## Maximum atomic spin moment, degree of spin polarisation near the Fermi level and density of states near the Fermi level of crystals that contain vanadium

For this exercise we computed the maximum atomic spin moment, degree of spin polarisation near the Fermi level and density of states near the Fermi level of 10 crystals that contain vanadium with RPBE, using SIESTA 5.4.2, and collected the results in the following table. Before these calculations, all structures were relaxed with a different method, PBEsol. Unlike the other columns, the mean atomic mass was not calculated but simply follows from the formula of each crystal.

\begin{tabular}{lrrrrr}
\hline
crystal & structure & max. spin moment of an atom (μB) & degree of spin polarisation (\%) & mean atomic mass (u) & DOS within 0.2 eV of the Fermi level (states/eV per atom) \\
\hline
Zr2VN & P6\_3/mmc & 1.501 & 29 & 61.85 & 0.90 \\
VTl2CS & P-6m2 & 1.040 & 74 & 100.75 & 0.51 \\
VFeO3 & R32 & 3.604 & 19 & 30.96 & 0.73 \\
V2FeRu & P4/mmm & 1.439 & 41 & 64.70 & 1.16 \\
VRuO3 & R32 & 1.192 & 90 & 40.00 & 0.49 \\
VO2 & P4\_2/mnm & 1.032 & 99 & 27.65 & 0.47 \\
Y2V2AlSb & Amm2 & 1.799 & 3 & 71.41 & 0.84 \\
TiVO4 & Cmmm & 0.927 & 100 & 27.13 & 0.47 \\
HfVN2F2 & Pm & 1.054 & 100 & 49.24 & 0.39 \\
VMnPb2O6 & Pmm2 & 3.309 & 13 & 61.63 & 0.20 \\
\hline
\end{tabular}

If you plot the degree of spin polarisation near the Fermi level against the maximum atomic spin moment, most points follow a falling trend, so a larger maximum atomic spin moment usually means a lower degree of spin polarisation near the Fermi level. Contrary to this tendency, VFeO3 has a larger maximum atomic spin moment than Y2V2AlSb (3.604 μB against 1.799 μB), while its degree of spin polarisation near the Fermi level is higher (19 % against 3 %).